Density and volume per atom across crystals of the CsCl type

I calculated the density and volume per atom for 16 crystals of the CsCl type with PBEsol, using the unnamed code, and put the results in the table below.

```
crystal  density (g/cm³)  volume per atom (Å³)
ScCu                 5.4                 16.54
MgPd                 7.0                 15.52
CoO                  7.3                  8.51
CdTe                 7.9                 25.34
AlRu                 8.1                 13.18
MoS                  8.1                 13.09
TiRh                 8.6                 14.49
ZnCu                 8.7                 12.30
ZnAg                 9.5                 15.15
MoSe                 9.7                 15.00
InRh                11.1                 16.22
HfPd                13.3                 17.77
AlIr                13.6                 13.36
ZrOs                13.7                 17.11
ZnAu                14.2                 15.31
IrO                 16.2                 10.66
```

In this set, knowing the density doesn't tell you much about the volume per atom. Density in g/cm³ is 1.6605 times the mean atomic mass (in u) divided by the volume per atom (in Å³). Look at ZnCu 8.7 g/cm³, ZnAg 9.5 g/cm³, ZnAu 14.2 g/cm³: one element changes down a group, and the density increases every time. At the top end for density is IrO with 16.2 g/cm³. At the bottom is ScCu with 5.4 g/cm³.